I calculated the Fermi velocity and density of states near the Fermi level of 9 crystals of two elements with r2SCAN in VASP 6.6.1, and the results are in the table below. I should mention that the geometries were relaxed with PBE before these calculations were done. I added the mean atomic mass for comparison. It comes from the formula, not from the calculations.

| crystal | structure | mean Fermi velocity (×10⁵ m/s) | mean atomic mass (u) | DOS within 0.2 eV of the Fermi level (states/eV per atom) |
|---|---|---|---|---|
| GaPb | R-3m | 12.65 | 138.5 | 0.434 |
| ZnAg2 | I4/mmm | 11.89 | 93.7 | 0.277 |
| GaSi | I-4m2 | 11.67 | 48.9 | 0.421 |
| Si3C | R3m | 6.60 | 24.1 | 0.169 |
| YSi | rock salt | 5.84 | 58.5 | 0.836 |
| Zr2Ag | I4/mmm | 4.40 | 96.8 | 0.529 |
| CoMo2 | fluorite | 4.26 | 83.6 | 0.962 |
| TiNi | CsCl type | 3.56 | 53.3 | 1.277 |
| NiRu | P4/nmm | 3.49 | 79.9 | 1.324 |

Crystals with a higher Fermi velocity mostly have a lower density of states near the Fermi level. This does not hold for GaPb and Si3C. Although GaPb has a higher Fermi velocity, 12.65 ×10⁵ m/s against 6.60 ×10⁵ m/s, its density of states near the Fermi level of 0.434 states/eV per atom is higher than the 0.169 states/eV per atom of Si3C. GaPb has the highest Fermi velocity in the table, 12.65 ×10⁵ m/s, and NiRu the lowest, 3.49 ×10⁵ m/s.